### Point defects in crystals that contain nitrogen compared by change in volume per atom and density of states near the Fermi level

For 10 point defects in crystals that contain nitrogen, the change in volume per atom and density of states near the Fermi level listed here come from calculations with r2SCAN, carried out in VASP 6.6.1.

```json
[
  {"crystal": "ZrTi2N3", "crystal structure": "P-3m1", "defect": "Bi-doped, cell of 24 atoms", "change in volume (%)": 3.3, "DOS within 0.4 eV of the Fermi level (states/eV per atom)": 0.37},
  {"crystal": "TiN", "crystal structure": "rock salt", "defect": "25% S", "change in volume (%)": 14.8, "DOS within 0.4 eV of the Fermi level (states/eV per atom)": 0.57},
  {"crystal": "Ti2CN", "crystal structure": "R-3m", "defect": "25% Se", "change in volume (%)": 9.9, "DOS within 0.4 eV of the Fermi level (states/eV per atom)": 0.35},
  {"crystal": "TaWCN", "crystal structure": "Pmm2", "defect": "12.5% Bi", "change in volume (%)": 2.3, "DOS within 0.4 eV of the Fermi level (states/eV per atom)": 0.15},
  {"crystal": "Al3In3P2N4", "crystal structure": "P3m1", "defect": "16.7% Ge", "change in volume (%)": 1.4, "DOS within 0.4 eV of the Fermi level (states/eV per atom)": 0.10},
  {"crystal": "Cu2NF", "crystal structure": "P-4m2", "defect": "12.5% O", "change in volume (%)": -1.6, "DOS within 0.4 eV of the Fermi level (states/eV per atom)": 0.36},
  {"crystal": "W2MoN3", "crystal structure": "P-6m2", "defect": "Ta-doped, cell of 24 atoms", "change in volume (%)": 0.8, "DOS within 0.4 eV of the Fermi level (states/eV per atom)": 0.41},
  {"crystal": "TaNb2N3", "crystal structure": "Pmn2_1", "defect": "8.33% S", "change in volume (%)": 3.6, "DOS within 0.4 eV of the Fermi level (states/eV per atom)": 0.11},
  {"crystal": "HfTi2N3", "crystal structure": "P-3m1", "defect": "12.5% Mo", "change in volume (%)": 0.4, "DOS within 0.4 eV of the Fermi level (states/eV per atom)": 0.37},
  {"crystal": "Zr5HfN6", "crystal structure": "P-6m2", "defect": "16.7% B", "change in volume (%)": 3.4, "DOS within 0.4 eV of the Fermi level (states/eV per atom)": 0.34}
]
```

At one end of the range stands TiN with 25% S, whose change in volume per atom of 14.8 % is the largest here. At the other end is Cu2NF with 12.5% O, with −1.6 %. Comparing the change in volume per atom with the density of states near the Fermi level reveals no obvious pattern among these crystals.